Point defects in crystals that contain arsenic: defect formation energy, maximum shift of a host atom and maximum gap near the Fermi level

For 9 point defects in crystals that contain arsenic I have put together the defect formation energy, maximum shift of a host atom and maximum gap near the Fermi level below. None of these numbers are measured. They come from r2SCAN+D4 calculations run in the unnamed code.

| crystal | crystal structure | defect | defect formation energy (eV) | max. shift of a host atom (Å) | max. gap near the Fermi level (eV) |
|---|---|---|---|---|---|
| NaLiAsPN4 | I-4 | O interstitial, cell of 33 atoms | 0.921 | 0.5 | 3.330 |
| Cu2AgAsS4 | I-42m | S-on-As antisite, cell of 40 atoms | 2.164 | 0.1 | 0.272 |
| Ga4SbAsP2 | I-4 | Ga-on-As antisite, cell of 40 atoms | 2.227 | 0.2 | 0.869 |
| InAs | zinc blende | As vacancy, cell of 31 atoms | 2.272 | 0.3 | 0.541 |
| RbAsF6 | R-3 | O interstitial, cell of 25 atoms | 2.505 | 0.9 | 4.642 |
| Ga4In3As2P5 | Cm | As-on-Ga antisite (site 2 of 4), cell of 28 atoms | 2.546 | 0.2 | 0.401 |
| Al2GaAs2P | P3m1 | P-on-Ga antisite, cell of 24 atoms | 2.766 | 0.1 | 0.345 |
| Ga7As3P4 | R3 | P interstitial, cell of 43 atoms | 3.772 | 1.0 | 1.101 |
| In4AsPO10 | P1 | In vacancy (site 4 of 4), cell of 31 atoms | 5.581 | 0.9 | 0.712 |

There is a tendency for a larger maximum shift of a host atom to go with a larger maximum gap near the Fermi level. It is a tendency, not a strict rule. Compare the As vacancy in InAs with the Ga-on-As antisite in Ga4SbAsP2: the maximum shift of a host atom is 0.3 Å for the As vacancy in InAs and 0.2 Å for the Ga-on-As antisite in Ga4SbAsP2, so the As vacancy in InAs has the larger maximum shift of a host atom. Even so, its maximum gap near the Fermi level of 0.541 eV is smaller than the 0.869 eV of the Ga-on-As antisite in Ga4SbAsP2.